The table lists formation energy, volume per atom and minimum direct gap for 12 crystals that contain oxygen, calculated with vdW-DF2 in SIESTA. Mean atomic masses are obtained from the formulas, not from the calculations.

```
crystal              formation energy (eV/atom)  mean atomic mass (u)  volume per atom (Å³)  minimum direct gap (eV)
NiO2 (P-3m1)                              −0.92                  30.2                 10.63                      0.8
Ba3Hf2SnO9 (P4/mmm)                       −3.41                  68.8                 15.62                      1.8
Mg3Zn5O8 (Pm)                             −2.23                  33.0                 13.50                      1.6
Ba3Ti2SnO9 (Pmm2)                         −3.23                  51.4                 14.72                      1.6
HfTi2GeO8 (Cm)                            −2.97                  39.6                 12.87                      2.4
Zr2HfGeO8 (Cm)                            −3.16                  46.8                 14.41                      2.8
MgO (zinc blende)                         −3.04                  20.2                 12.69                      3.5
Sr2ZrTiO6 (Pmna)                          −3.65                  41.0                 13.92                      1.9
Ba3Zr2SnO9 (P4/mmm)                       −3.38                  57.1                 15.88                      1.8
BeO (zinc blende)                         −3.04                  12.5                  7.25                      7.5
NiO2 (P6_3/mmc)                           −0.91                  30.2                 11.48                      0.9
Hf8O13 (R-3)                              −3.44                  77.9                 14.95                      0.8
```

Crystals with a higher formation energy mostly have a smaller volume per atom. Ba3Zr2SnO9 and Sr2ZrTiO6 deviate from this tendency. Ba3Zr2SnO9 has the higher formation energy of the two (−3.38 eV/atom against −3.65 eV/atom), yet its volume per atom is larger than that of Sr2ZrTiO6 (15.88 Å³ against 13.92 Å³). Splitting the table into the 3 crystals that contain zirconium and the remainder gives mean formation energies of −3.40 eV/atom and −2.58 eV/atom, respectively.